# Calculated density of states near the Fermi level and defect formation energy of zirconium vacancies

The following table contains the density of states near the Fermi level and defect formation energy of 9 zirconium vacancies. None of the values are measured. They were obtained from calculations with LDA in CP2K 2026.2.

| crystal | crystal structure | defect | DOS within 0.4 eV of the Fermi level (states/eV per atom) | defect formation energy (eV) |
|---|---|---|---|---|
| Zr2Zn | I4/mmm | Zr vacancy, cell of 26 atoms | 0.9 | 1.80 |
| ZrTiN | Pmn2_1 | Zr vacancy, cell of 23 atoms | 0.7 | 3.95 |
| ZrMoS4 | Pmma | Zr vacancy, cell of 23 atoms | 0.6 | 6.88 |
| Zr4Co7Ge6 | Im-3m | Zr vacancy, cell of 33 atoms | 0.6 | 3.73 |
| Zr4Co7Si6 | Im-3m | Zr vacancy, cell of 33 atoms | 0.5 | 4.20 |
| ZrGeSb | P4/nmm | Zr vacancy, cell of 23 atoms | 0.5 | 4.18 |
| ZrAs | rock salt | Zr vacancy, cell of 31 atoms | 0.4 | 2.13 |
| ZrTe2 | CdI2 type | Zr vacancy, cell of 26 atoms | 0.4 | 1.75 |
| ZrTiSe4 | P2/m | Zr vacancy, cell of 23 atoms | 0.3 | 6.27 |

The defect formation energy ranges from 1.75 eV for the Zr vacancy in ZrTe2 to 6.88 eV for the Zr vacancy in ZrMoS4. In this table, the defect formation energy and the density of states near the Fermi level show no clear relation to each other. The defects are neutral, and their energies refer to atoms exchanged with the pure elements.